**Density and minimum direct gap for a set of crystals that contain bromine**

For 12 crystals that contain bromine, the density and minimum direct gap were calculated with PBE, using ABINIT 10.8.3, and are collected in the table below.

```
crystal,density (g/cm³),minimum direct gap (eV)
Rb2SnI4BrCl (I4mm),3.93,0.416
Cs2IBr (P4/mmm),4.22,3.743
K2PtBr6 (Fm-3m),4.23,1.171
CsKPdBr4 (Pmmm),3.49,1.274
TlBr (rock salt),6.08,2.308
K2IBr (P4/mmm),3.19,3.344
AgBr (rock salt),6.25,2.424
KAgPdBr4 (Pmmm),4.33,0.944
BaBr2 (P-62m),4.72,3.885
Li4Br3Cl (Pm-3m),3.14,5.188
K2SnI4BrCl (I4mm),3.67,0.408
CuBr (zinc blende),5.08,0.401
```

With 6.25 g/cm³, the density of AgBr is the highest in the table. The density of Li4Br3Cl, 3.14 g/cm³, is the lowest. Comparing the minimum direct gap with the density, no clear pattern appears in these data.